Crystals that contain chromium and their calculated net spin moments per atom

We take 20 crystals that contain chromium and compare their net spin moments per atom, calculated with PBEsol using VASP. We used structures already relaxed with PBE and did not relax them again. No calculation is needed for the mean atomic mass, since the formula fixes it.

```
crystal     structure  mean atomic mass (u)  net moment per atom (μB)
TiCrC2         P4/mmm                 30.97                     0.305
CrFe3O6            R3                 31.55                     0.200
Cr3FeC4          Pmmm                 32.48                     0.641
Cr3NiC4          Pmmm                 32.84                     0.465
Ti6CrAlC4       P-6m2                 34.52                     0.181
KLaCr2O6       P4/mmm                 37.80                     0.400
ZrCr3N4          Cmmm                 37.91                     1.013
Cr2FeS4        spinel                 41.15                     0.286
KLaCrO4          Cmcm                 42.00                     0.283
KLaCrO4          Cmmm                 42.00                     0.286
Cr4GaCuS8       F-43m                 42.70                     0.847
Cr4InCuS8       F-43m                 45.92                     0.855
Cr6FeNi          Pm-3                 53.31                     0.252
BaCrO2         P4/mmm                 55.33                     0.000
Mn3CrGe4           R3                 63.42                     0.850
Cr3Se4           C2/m                 67.41                     1.423
Ti4CrFe2Ir        R3m                 68.42                     0.043
VCrSe4           Imma                 69.80                     0.531
CrFePt2P2       P-62m                 93.32                     0.779
CrFePt2          Pmmm                124.50                     0.000
```

In this table, mean atomic mass and net spin moment per atom show no clear relation. Averaged over the 3 crystals that contain titanium, the net spin moment per atom is 0.176 μB, against 0.536 μB for the rest.